### Formation energy, density, net spin moment per atom and mean nearest-neighbour distance of crystals that contain iron

For 14 crystals that contain iron, this entry gives formation energy, density, net spin moment per atom and mean nearest-neighbour distance as obtained from AM05 calculations in VASP.

```
crystal	formation energy (eV/atom)	density (g/cm³)	net moment per atom (μB)	mean nearest-neighbour distance (Å)
FeRu2Pb (Heusler)	0.41	12.847	1.0	2.693
FeIr2Sn3 (Cmmm)	-0.14	11.768	0.3	2.670
Fe3CoNiPt (P4mm)	-0.04	11.330	1.8	2.472
FeRu (R-3m)	0.17	10.904	0.7	2.552
FeRu (P4/nmm)	0.11	10.848	1.1	2.488
FeRu (CsCl type)	0.23	10.622	1.4	2.516
FeCo3Ni3Pd (P4mm)	0.02	9.696	1.3	2.468
Fe2CoSn (F-43m)	-0.01	9.448	1.3	2.547
FeNi3 (Fm-3m)	0.03	9.037	1.1	2.401
MnFeAgGe (F-43m)	0.26	8.922	1.3	2.601
FeNiSb (half-Heusler)	0.04	8.236	1.1	2.492
Fe2CoSi (F-43m)	-0.45	7.836	1.2	2.391
AlInFe6C2 (Fm-3m)	-0.12	7.823	0.6	2.036
K2FeCuH6 (P4/mmm)	0.07	3.109	0.2	1.853
```

Of the crystals listed, Fe3CoNiPt has the largest net spin moment per atom, 1.8 μB, and K2FeCuH6 the smallest, 0.2 μB. The density gives little guide to the net spin moment per atom here. Averaged over the 4 crystals that contain cobalt, the net spin moment per atom is 1.4 μB, against 0.9 μB for the rest.